# Computed electron affinity and minimum direct gap across films with (001) faces

This page gives calculated electron affinity and minimum direct gap for 8 films with (001) faces. The calculations were done in SIESTA 5.4.2 at the WC level. Before these calculations, all structures were relaxed with PBE.

| crystal | crystal structure | film | electron affinity (eV) | minimum direct gap (eV) |
|---|---|---|---|---|
| YN(001) | rock salt | 7.4 Å | 2.7 | 0.2 |
| SrCuO2(001) | Cmcm | 8.0 Å | 3.1 | 0.5 |
| In2WO6(001) | P4_2/mnm | 14.5 Å | 3.5 | 1.1 |
| Mg2ZnO3(001) | Immm | 9.1 Å | 2.7 | 1.5 |
| ZnSnO3(001) | C2/m | 15.3 Å | 6.0 | 1.6 |
| K2Au2GeSe4(001) | Fddd | 11.8 Å | 3.2 | 1.6 |
| Na4SnS4(001) | P-42_1c | 10.5 Å | 3.6 | 2.1 |
| TiO2(001) | Pnma | 13.6 Å | 3.9 | 2.6 |

TiO2(001) comes out with the largest minimum direct gap, at 2.6 eV, while YN(001) has the smallest minimum direct gap, at 0.2 eV. On the whole, the minimum direct gap and the electron affinity go up together: a larger minimum direct gap tends to come with a larger electron affinity. The trend breaks for Mg2ZnO3(001) and SrCuO2(001). Mg2ZnO3(001) has a minimum direct gap of 1.5 eV and SrCuO2(001) one of 0.5 eV, yet the electron affinity is 2.7 eV for Mg2ZnO3(001) and 3.1 eV for SrCuO2(001), so smaller for Mg2ZnO3(001).